# Volume per atom, bulk modulus and Debye temperature for a set of crystals that contain cobalt

This table contains 7 crystals that contain cobalt together with their volume per atom, bulk modulus and Debye temperature, each calculated with MEAM as implemented in LAMMPS 22 Jul 2025.

```
crystal              volume per atom (Å³)  bulk modulus (GPa)  elastic Debye temperature (K)
FeCo4Ni3 (P3m1)                    11.112              207.59                          472.3
MnFe2Co2Ni7 (P-4m2)                11.257              188.13                          469.3
Mn2FeCo5 (I4/mmm)                  11.347              194.48                          350.0
MnCo4Ni3 (P-4m2)                   11.131              190.81                          451.1
Mn2FeCo3Ni6 (Pmm2)                 11.263              189.00                          449.4
CoCu3 (Pmmm)                       11.771              158.08                          378.6
Fe2Co7Ni (P3m1)                    11.183              203.92                          461.8
```

In general, the Debye temperature is lower where the volume per atom is larger. Compared with MnCo4Ni3, MnFe2Co2Ni7 has a larger volume per atom (11.257 Å³ against 11.131 Å³) and nevertheless a higher Debye temperature (469.3 K against 451.1 K). CoCu3 has the largest volume per atom of all entries, 11.771 Å³, while FeCo4Ni3 has the smallest volume per atom, 11.112 Å³.